Using PBE in SIESTA, we calculated the net spin moment per atom, volume per atom, formation energy and density of states near the Fermi level of 10 crystals that contain iron, and the results are listed below.

| crystal | net moment per atom (μB) | volume per atom (Å³) | formation energy (eV/atom) | DOS within 0.2 eV of the Fermi level (states/eV per atom) |
|---|---|---|---|---|
| Fe2CoNi (Cmmm) | 1.9 | 11.4 | -0.02 | 0.91 |
| FeRu (CsCl type) | 1.6 | 13.1 | 0.15 | 1.48 |
| Fe2CoPd3 (Amm2) | 1.5 | 13.8 | 0.02 | 1.02 |
| In2Fe3 (R-3m) | 1.4 | 16.2 | 0.18 | 1.07 |
| FeNi3 (Cu3Au type) | 1.2 | 11.1 | -0.10 | 0.71 |
| MnFeNi3Pt3 (P4mm) | 1.2 | 13.3 | -0.21 | 0.69 |
| FeAuSe2 (R3m) | 1.0 | 24.3 | 0.17 | 0.98 |
| LaGa2FePt (I-4m2) | 0.5 | 19.4 | -0.56 | 0.94 |
| FeIr2Sn3 (Cmmm) | 0.4 | 20.0 | -0.02 | 0.87 |
| TiFe2BiO6 (R3) | 0.0 | 11.9 | -1.74 | 0.79 |

The table spans density of states near the Fermi level values from 0.69 states/eV per atom for MnFeNi3Pt3 up to 1.48 states/eV per atom for FeRu. There is a general tendency for the density of states near the Fermi level to be higher in crystals whose formation energy is higher. Exceptions exist. Take FeNi3: its formation energy, -0.10 eV/atom, is higher than that of LaGa2FePt, -0.56 eV/atom. Yet its density of states near the Fermi level, 0.71 states/eV per atom, is lower than that of LaGa2FePt, 0.94 states/eV per atom. MnFeNi3Pt3 also breaks the pattern relative to TiFe2BiO6. With -0.21 eV/atom, its formation energy is higher than the -1.74 eV/atom of TiFe2BiO6, while its density of states near the Fermi level is lower, at 0.69 states/eV per atom compared with 0.79 states/eV per atom. Splitting the table, the 3 entries that contain nickel come out at a mean density of states near the Fermi level of 0.77 states/eV per atom, compared with 1.02 states/eV per atom for the remainder.